# Computed surface energy and mean nearest-neighbour distance of films with (001) faces that contain platinum

The table lists surface energy and mean nearest-neighbour distance for 14 films with (001) faces that contain platinum. All values were calculated with PET-OMat-S in UPET.

```
crystal,crystal structure,film,surface energy (J/m²),mean nearest-neighbour distance (Å)
YPt(001),Pnma,11.0 Å,1.231,2.833
Pt(001),fcc,11.8 Å,1.893,2.780
Pd2Pt(001),I4/mmm,5.9 Å,1.595,2.764
PtBi2(001),Pa-3,6.7 Å,0.458,2.739
Pt4Ru(001),Immm,13.8 Å,1.840,2.708
ZnPt(001),P2_13,7.3 Å,1.137,2.554
AlPt(001),P2_13,7.3 Å,1.369,2.547
Al9Pt2(001),P2_1/c,8.8 Å,1.189,2.534
Ni3Pt2(001),C2/m,8.3 Å,2.149,2.510
PtGe2(001),Pnnm,4.4 Å,0.931,2.494
Pt2Ge3(001),Pnma,9.3 Å,0.959,2.489
Ni3Pt(001),C2/c,3.7 Å,2.125,2.436
PtSi(001),Pnma,9.0 Å,1.366,2.434
PtRuSiGe(001),P2_1,9.9 Å,1.350,2.397
```

The mean nearest-neighbour distance does not follow the surface energy in any clear way here. The mean nearest-neighbour distance ranges from 2.397 Å for PtRuSiGe(001) to 2.833 Å for YPt(001).